**Bulk modulus and transverse speed of sound of crystals of two elements**

VASP calculations at the optPBE-vdW level gave the bulk modulus and transverse speed of sound of 14 crystals of two elements shown in the table.

| crystal | structure | bulk modulus (GPa) | transverse speed of sound (km/s) |
|---|---|---|---|
| VN | rock salt | 310.4 | 5.119 |
| TiN | rock salt | 273.4 | 5.858 |
| Mn2Al | I4/mmm | 203.1 | 4.372 |
| CO | rock salt | 162.6 | 6.305 |
| MgO | rock salt | 154.9 | 5.965 |
| CdO | rock salt | 126.4 | 2.438 |
| CaO | rock salt | 108.0 | 4.819 |
| MnAl2 | P4/mmm | 98.2 | 4.357 |
| MnGa2 | P4/mmm | 93.2 | 3.020 |
| PbO | rock salt | 87.9 | 1.951 |
| SrO | rock salt | 87.5 | 3.428 |
| Ge3C | P-4m2 | 85.8 | 3.405 |
| BaO | rock salt | 71.2 | 2.499 |
| MnIn2 | P4/mmm | 57.7 | 2.230 |

There is a tendency for the bulk modulus to be higher in crystals whose transverse speed of sound is higher. The trend is broken by SrO and CdO. With 3.428 km/s, SrO has a higher transverse speed of sound than CdO with 2.438 km/s, but the bulk modulus of SrO (87.5 GPa) is lower than that of CdO (126.4 GPa). For MgO 154.9 GPa, CaO 108.0 GPa, SrO 87.5 GPa, BaO 71.2 GPa, where only one element changes down its group, the bulk modulus becomes smaller at every step. For Mn2Al and MnAl2, the transverse speed of sound is nearly the same (4.372 km/s, 4.357 km/s), whereas the bulk modulus is 203.1 GPa for Mn2Al and 98.2 GPa for MnAl2. With 310.4 GPa, VN has the highest bulk modulus in the table, while MnIn2 has the lowest, 57.7 GPa.